## Calculated lattice parameter a and density for crystals with the zinc-blende structure

The table lists lattice parameter a and density for 17 crystals with the zinc-blende structure, calculated with CHGNet 0.3.0 in the chgnet package. The column for mean atomic mass is taken from the formula, not from the calculations.

```
crystal  a (Å)  mean atomic mass (u)  density (g/cm³)
SiC      4.378                 20.05              3.2
VN       4.467                 32.47              4.8
GaN      4.536                 41.87              6.0
BeSe     5.170                 43.99              4.2
CuCl     5.400                 49.50              4.2
ZnS      5.448                 48.72              4.0
CuBr     5.692                 71.72              5.2
MgS      5.692                 28.18              2.0
GaAs     5.744                 72.32              5.1
InAs     6.187                 94.87              5.3
TlAs     6.322                139.65              7.3
GaBi     6.428                139.35              7.0
SnS      6.452                 75.38              3.7
GeTe     6.638                100.11              4.5
InSb     6.644                118.29              5.4
TlCl     7.209                119.91              4.3
TlBr     7.540                142.14              4.4
```

For the lattice parameter a, the two ends of the table are SiC at 4.378 Å and TlBr at 7.540 Å. In most pairs, the crystal with the larger lattice parameter a also has the higher mean atomic mass. An exception appears with MgS (lattice parameter a 5.692 Å, mean atomic mass 28.18 u) and BeSe (lattice parameter a 5.170 Å, mean atomic mass 43.99 u): the crystal with the larger lattice parameter a, MgS, has the lower mean atomic mass. Compare GaBi and SnS. Their lattice parameters a are nearly equal (6.428 Å against 6.452 Å), yet the mean atomic mass of GaBi is 139.35 u and that of SnS is 75.38 u. The 3 crystals that contain thallium have a mean lattice parameter a of 7.024 Å. The others average 5.634 Å.